## Density and mean nearest-neighbour distance for a set of crystals that contain hafnium

For this part of the work we calculated the density and mean nearest-neighbour distance of 11 crystals that contain hafnium, using revPBE as implemented in VASP, and the results are collected in the table below. The column for mean atomic mass is derived from the formulas alone and required no calculation.

```
crystal              density (g/cm³)  mean nearest-neighbour distance (Å)  mean atomic mass (u)
HfN (rock salt)               13.548                               2.2764                 96.25
Hf3TiN4 (Pm-3m)               11.656                               2.2496                 79.92
HfRuP (P-62m)                 11.301                               2.5455                103.51
HfAlWC (P-6m2)                11.144                               2.3602                100.33
HfO2 (fluorite)               10.556                               2.2073                 70.16
ZrHfN2 (P4/mmm)               10.273                               2.2914                 74.43
HfO2 (Pca2_1)                 10.178                               2.0737                 70.16
HfO2 (P4_2/nmc)               10.172                               2.0660                 70.16
HfZn2 (cubic Laves)           10.122                               2.7683                103.08
HfO2 (P2_1/c)                  9.825                               2.0879                 70.16
HfSi (Cmmm)                    9.558                               2.7299                103.29
```

The largest mean nearest-neighbour distance in the table belongs to HfZn2 (2.7683 Å), and the smallest to HfO2 (P4_2/nmc) (2.0660 Å). The table suggests that a larger mean nearest-neighbour distance goes, more often than not, with a higher mean atomic mass. This tendency does not hold everywhere. HfZn2 has a larger mean nearest-neighbour distance than HfRuP (2.7683 Å against 2.5455 Å), yet its mean atomic mass of 103.08 u is lower than the 103.51 u of HfRuP. HfN and ZrHfN2 have almost the same mean nearest-neighbour distance (2.2764 Å and 2.2914 Å), yet their mean atomic mass differs clearly, at 96.25 u and 74.43 u.